**Longitudinal speed of sound and density in a set of crystals that contain manganese**

For 14 crystals that contain manganese, the longitudinal speed of sound and density were obtained from PET-OMat-S calculations carried out with UPET, and the results are collected in the following table.

```
crystal     structure  longitudinal speed of sound (km/s)  density (g/cm³)
Mn2Co3Pt2      I4/mmm                                5.09           13.140
MnNiPdPt         Pmmm                                4.51           12.418
Mn2Pt            Immm                                4.72           11.756
MnCo2Ni          P4mm                                5.09            8.867
Mn3Co2Ni7        Pmmm                                5.72            8.548
MnFe3            C2/m                                4.34            8.396
MnFe3Co2        P-3m1                                6.23            8.393
MnCoSb4          P2/m                                4.44            8.038
Ba2TaMnO6      P4/mmm                                5.70            7.165
Mn2ZnCd3O6         Cm                                4.88            5.528
MgMn2Se3         Cmcm                                3.95            5.000
Mg2MnSe3         Immm                                5.07            4.553
Li2VMn3O8        C2/m                                6.81            3.962
K6MnCl8         Fm-3m                                3.80            1.927
```

The longitudinal speed of sound and the density show no evident connection across these crystals. A similar longitudinal speed of sound does not imply a similar density: Mn2Co3Pt2 and Mg2MnSe3 have longitudinal speeds of sound of 5.09 km/s and 5.07 km/s but densities of 13.140 g/cm³ and 4.553 g/cm³.